# Computed net spin moment per atom and density of states near the Fermi level for a set of crystals of space group F-43m

Using VASP 6.6.1 with LDA, I calculated the net spin moment per atom and density of states near the Fermi level of 6 crystals of space group F-43m, and these are the values. The geometries used here had been relaxed with PBE in advance.

| crystal | net moment per atom (μB) | DOS within 0.2 eV of the Fermi level (states/eV per atom) |
|---|---|---|
| MnCoNi2 | 1.398 | 1.829 |
| CoNi2Pd | 0.832 | 1.643 |
| CoNi2Ru | 0.822 | 1.970 |
| CoNi2Cu | 0.642 | 1.249 |
| TiNbCo4 | 0.001 | 1.599 |
| CoNi2Mo | 0.000 | 1.246 |

The net spin moment per atom ranges from 0.000 μB for CoNi2Mo to 1.398 μB for MnCoNi2. In general, where the net spin moment per atom is larger, the density of states near the Fermi level tends to be higher too. An exception to this tendency: MnCoNi2 has a net spin moment per atom of 1.398 μB, above the 0.822 μB of CoNi2Ru, but its density of states near the Fermi level (1.829 states/eV per atom) is lower than that of CoNi2Ru (1.970 states/eV per atom).